Band gap, surface energy, density of states near the Fermi level and work function of films with (11-20) faces

Here we look at 6 films with (11-20) faces. For each one, the band gap, surface energy, density of states near the Fermi level and work function were computed with PBEsol, using VASP 6.6.1, and the results are collected in the table.

<table>
<tr><th>crystal</th><th>crystal structure</th><th>film</th><th>band gap (eV)</th><th>surface energy (J/m²)</th><th>DOS within 0.2 eV of the Fermi level (states/eV per atom)</th><th>work function (eV)</th></tr>
<tr><td>SrAl2Si2(11-20)</td><td>P-3m1</td><td>6.3 Å</td><td>0.0</td><td>0.9</td><td>0.27</td><td>3.849</td></tr>
<tr><td>AgAu(11-20)</td><td>R-3m</td><td>5.7 Å</td><td>0.0</td><td>1.2</td><td>0.28</td><td>4.582</td></tr>
<tr><td>AlNi(11-20)</td><td>P3m1</td><td>8.2 Å</td><td>0.0</td><td>1.7</td><td>0.74</td><td>4.348</td></tr>
<tr><td>WN(11-20)</td><td>wurtzite</td><td>7.2 Å</td><td>0.0</td><td>1.7</td><td>0.43</td><td>4.210</td></tr>
<tr><td>PdPt(11-20)</td><td>R-3m</td><td>9.6 Å</td><td>0.0</td><td>2.2</td><td>1.92</td><td>5.122</td></tr>
<tr><td>NbVC(11-20)</td><td>P3m1</td><td>7.5 Å</td><td>0.0</td><td>3.3</td><td>0.77</td><td>3.494</td></tr>
</table>

Sort the rows by density of states near the Fermi level and the surface energy mostly climbs along with it, so a higher density of states near the Fermi level usually means a higher surface energy. Not every pair follows this rule. PdPt(11-20) has a higher density of states near the Fermi level than NbVC(11-20) (1.92 states/eV per atom against 0.77 states/eV per atom), yet its surface energy is lower: 2.2 J/m² against 3.3 J/m². For surface energy, the table runs from 0.9 J/m² for SrAl2Si2(11-20) up to 3.3 J/m² for NbVC(11-20).